# Computed gap between filled and empty levels and maximum atomic spin moment for a set of point defects in crystals that contain oxygen

The following table contains the calculated gap between filled and empty levels and maximum atomic spin moment for 8 point defects in crystals that contain oxygen. All values were obtained with PBE0@PBE in GPAW. All crystal structures had been relaxed with r2SCAN before these calculations.

```
crystal,crystal structure,defect,gap between filled and empty levels (eV),max. spin moment of an atom (μB)
RbNbO3,Amm2,"Nb vacancy, cell of 29 atoms",3.754,0.246
GeO2,P4_12_12,"Ge vacancy, cell of 23 atoms",3.596,0.599
NaNO3,R-3c,"N interstitial, cell of 31 atoms",3.223,0.211
LaY2AlO6,R3,16.7% N,2.905,0.254
SrBi2O6,P-31m,"Bi vacancy, cell of 26 atoms",2.462,0.324
SiO2,P4_12_12,25% Sb,2.348,0.197
SiGeN2O,Cc,"N vacancy (next to 2 Ge and 1 Si), cell of 29 atoms",2.048,0.179
Ta3NbN4O4,Cm,12.5% C,1.309,0.165
```

The largest maximum atomic spin moment in the set belonged to the Ge vacancy in GeO2, at 0.599 μB, while Ta3NbN4O4 with 12.5% C had the smallest maximum atomic spin moment, at 0.165 μB. The maximum atomic spin moment tended to be larger where the gap between filled and empty levels was larger, with some exceptions. For the Nb vacancy in RbNbO3 and the Bi vacancy in SrBi2O6, the relation was reversed: the Nb vacancy in RbNbO3 had the larger gap between filled and empty levels (3.754 eV, compared with 2.462 eV), yet its maximum atomic spin moment (0.246 μB) was smaller than that of the Bi vacancy in SrBi2O6 (0.324 μB). The mean maximum atomic spin moment was 0.185 μB among the 3 crystals that contain nitrogen and 0.324 μB among those that did not.